Crystals that contain titanium: shear modulus, volume per atom and elastic constant C44

Below you will find 7 crystals that contain titanium, together with their shear modulus, volume per atom and elastic constant C44. These numbers were calculated using VASP and r2SCAN. The mean atomic mass is included for comparison. It follows from the formula rather than from the calculations.

```
crystal    structure  shear modulus (GPa)  volume per atom (Å³)  mean atomic mass (u)  C44 (GPa)
MgTi       CsCl type                38.24                  18.7                 36.09         82
Ba2ZrTiO6     P4/mmm               109.20                  13.8                 50.97        107
TiO2          rutile               118.81                  10.4                 26.62        127
Ti2Co3Ir3       R-3m               148.95                  13.0                106.15        125
ZrTiC2        P4/mmm               176.01                  11.7                 40.78        172
HfTiC2        P4/mmm               190.81                  11.4                 62.59        184
TiB2          P6/mmm               267.09                   8.5                 23.16        264
```

The elastic constant C44 and the shear modulus tend to rise together in this table, although not without exception. Compared with Ti2Co3Ir3, TiO2 has the higher elastic constant C44 (127 GPa against 125 GPa), yet its shear modulus of 118.81 GPa is lower than the 148.95 GPa of Ti2Co3Ir3. The highest shear modulus in this table is that of TiB2, 267.09 GPa, while the lowest is that of MgTi, 38.24 GPa.